**Crystals that contain silicon, calculated density and minimum optical phonon frequency**

Using CP2K with PBEsol, we computed the density and minimum optical phonon frequency of 12 crystals that contain silicon. The table gives the values.

```
crystal     structure  density (g/cm³)  min. optical phonon at Γ (cm⁻¹)
TaCoSi   half-Heusler           10.262                           271.02
TaNiSi   half-Heusler           10.071                           242.07
NiRuSi   half-Heusler            7.622                           228.40
NiPdSi   half-Heusler            7.520                           217.08
ZrHfSi2        P4/mmm            7.144                            93.63
Si2PbC3          Imm2            6.495                           157.87
ZrSiSe         P4/nmm            6.014                           114.32
NiSi2        fluorite            4.860                           317.38
ZnSiN2            R3m            4.773                           165.05
BaSi2          P4_332            4.290                            57.22
Si6GeSn         P-42m            3.336                            75.93
Si11Ge3           R3m            2.984                            49.90
```

On the whole, the density tended to be higher where the minimum optical phonon frequency was higher. NiSi2 and NiPdSi went against the tendency. The minimum optical phonon frequency was higher for NiSi2 (317.38 cm⁻¹) than for NiPdSi (217.08 cm⁻¹), while the density of NiSi2 (4.860 g/cm³) was lower than that of NiPdSi (7.520 g/cm³). At the top of the range for density was TaCoSi with 10.262 g/cm³. At the bottom was Si11Ge3 with 2.984 g/cm³.